# Crystals of space group P4/mmm that contain oxygen: minimum direct gaps

We use FLEUR MaX-R8.1 with PW91 to calculate the minimum direct gaps of 11 crystals of space group P4/mmm that contain oxygen. The table shows the results. Before these calculations, we relax the crystal structures with PBE. The formula of each crystal fixes its mean atomic mass, so this column is not a result of the calculations.

| crystal | mean atomic mass (u) | minimum direct gap (eV) |
|---|---|---|
| BaHf2PbO6 | 79.75 | 3.495 |
| HfSnPb2O6 | 80.76 | 2.442 |
| Na2TaNbO6 | 41.58 | 1.957 |
| Ba2TiSnO6 | 53.72 | 2.019 |
| HfTiGe2O6 | 46.76 | 1.575 |
| Ba2HfTiO6 | 59.70 | 1.938 |
| LaBi2BrO4 | 87.60 | 1.718 |
| BaSn2PbO6 | 67.79 | 1.404 |
| BaCaTi2O6 | 36.91 | 2.038 |
| TaClO2 | 62.10 | 2.158 |
| Ca2ZrPbO6 | 47.46 | 2.098 |

We find no clear connection between the mean atomic mass and the minimum direct gap of these crystals. At 3.495 eV, the minimum direct gap of BaHf2PbO6 is the largest minimum direct gap in the table. The smallest minimum direct gap belongs to BaSn2PbO6, with 1.404 eV.